The table below lists the change in volume per atom and distance to the site's neighbours of 6 point defects in crystals that contain oxygen. All values were calculated with MACE-MPA-0 in MACE.

```
crystal	crystal structure	defect	change in volume (%)	mean distance to neighbours (Å)
AlGaIn2O6	P-6m2	Ti-doped, cell of 30 atoms	-1.706	2.03
Zn2Al3InO8	Cm	Li-doped, cell of 28 atoms	-0.521	1.99
Ga2CdO4	spinel	3.12% N	0.070	2.01
ZnO	rock salt	25% H	0.783	2.17
ZrHfO4	P2_1/m	In-doped, cell of 24 atoms	2.114	2.28
GeNi2O4	spinel	In-doped, cell of 28 atoms	3.318	2.17
```

In general, the distance to the site's neighbours rises with the change in volume per atom, though not in every case. The tendency does not hold for Li-doped Zn2Al3InO8 and Ti-doped AlGaIn2O6: Li-doped Zn2Al3InO8 has the larger change in volume per atom, -0.521 % against -1.706 %, but a smaller distance to the site's neighbours, 1.99 Å against 2.03 Å. The distance to the site's neighbours ranges from 1.99 Å for Li-doped Zn2Al3InO8 to 2.28 Å for In-doped ZrHfO4.